Table of mean nearest-neighbour distance and formation energy for crystals that contain aluminium

For 10 crystals that contain aluminium, the mean nearest-neighbour distance and formation energy were calculated with SevenNet-l3i5, using SevenNet, and are given in the following table.

| crystal | structure | mean nearest-neighbour distance (Å) | formation energy (eV/atom) |
|---|---|---|---|
| Sc2AlN3 | Cmc2_1 | 1.962 | -1.616 |
| AlGa4InN6 | P3m1 | 1.965 | -0.525 |
| AlCuGeAs2 | Pmmm | 2.578 | 0.190 |
| Al3As2PO12 | C2 | 1.667 | -2.203 |
| Li3Al | I4/mmm | 2.835 | -0.090 |
| Al2CuIr | Cmme | 2.574 | -0.681 |
| ScAlIn2O6 | P4/mmm | 2.043 | -1.787 |
| Al2GaInN4 | P-42m | 1.958 | -0.779 |
| Rb6AlInO6 | Cm | 2.294 | -1.632 |
| Al4Ni2Mo3 | C222 | 2.592 | -0.086 |

The largest mean nearest-neighbour distance in the table belongs to Li3Al, with 2.835 Å, and the smallest to Al3As2PO12, with 1.667 Å. A larger mean nearest-neighbour distance goes, as a rule, with a higher formation energy. An exception is ScAlIn2O6 compared with Al2GaInN4. Although ScAlIn2O6 has the larger mean nearest-neighbour distance, 2.043 Å against 1.958 Å, its formation energy of -1.787 eV/atom is lower than the -0.779 eV/atom of Al2GaInN4. A similar mean nearest-neighbour distance does not imply a similar formation energy. For Sc2AlN3 and AlGa4InN6 the mean nearest-neighbour distance is 1.962 Å and 1.965 Å, while the formation energy is -1.616 eV/atom and -0.525 eV/atom.